Calculations with r2SCAN in VASP give the density of states near the Fermi level and Fermi velocity of the 10 crystals of two elements shown in the table. Structural relaxation preceded the calculations and was done with PBE. The mean atomic mass is not a calculated result but follows from the chemical formula.

```
crystal,structure,DOS within 0.2 eV of the Fermi level (states/eV per atom),mean atomic mass (u),mean Fermi velocity (×10⁵ m/s)
Y2C,R-3m,0.769,63,2.37
TaNb3,Fm-3m,1.417,115,5.49
Ni3Cu,Pmmm,1.067,60,2.48
AlCo3,Cu3Au type,0.552,51,3.16
WMo,Imma,0.482,140,7.62
NbN,zinc blende,0.669,53,3.86
Ir2P,antifluorite,0.273,138,10.82
SiGe,I-4m2,0.352,50,13.74
CdSb,wurtzite,0.497,117,7.36
ReMo,Cmmm,0.840,141,7.35
```

Density of states near the Fermi level and Fermi velocity tend to move in opposite directions, a higher density of states near the Fermi level mostly going with a lower Fermi velocity. Although the density of states near the Fermi level of TaNb3 is higher than that of Y2C (1.417 states/eV per atom against 0.769 states/eV per atom), its Fermi velocity is higher (5.49 ×10⁵ m/s against 2.37 ×10⁵ m/s).